The table below lists the Fermi velocity, degree of spin polarisation near the Fermi level and maximum atomic spin moment of 16 crystals that contain cobalt, all calculated with r2SCAN+rVV10 in VASP 6.6.1. These calculations start from structures that had already been relaxed, using PBE rather than the method applied here.

```
crystal      structure  mean Fermi velocity (×10⁵ m/s)  degree of spin polarisation (%)  max. spin moment of an atom (μB)
Co2NiRu           Pmm2                           2.772                               27                             1.989
Co2NiIr           Pmm2                           3.164                               36                             2.033
Fe3Co            Fm-3m                           5.486                               36                             2.805
FeCoNiPt          Pmmm                           4.364                               39                             3.183
AlCoPt            P3m1                           3.184                               43                             1.577
CoCu         NiAs type                           5.350                               44                             1.927
CoIr              R-3m                           3.986                               48                             2.105
AlCo              R-3m                           3.518                               49                             1.787
Co2NiRh           Pmm2                           3.265                               57                             2.029
FeCo3       Cu3Au type                           4.941                               58                             2.876
CoPt            P4/mmm                           4.441                               63                             2.160
CoNi2Cu            R3m                           3.103                               71                             1.951
HfCoSi    half-Heusler                           2.353                               74                             0.692
CoPd              R-3m                           3.641                               76                             2.115
CoPt         CsCl type                           4.586                               77                             2.196
CaCoO2          P4/mmm                           3.143                               80                             2.061
```

Among these crystals, no consistent link between the Fermi velocity and the degree of spin polarisation near the Fermi level stands out.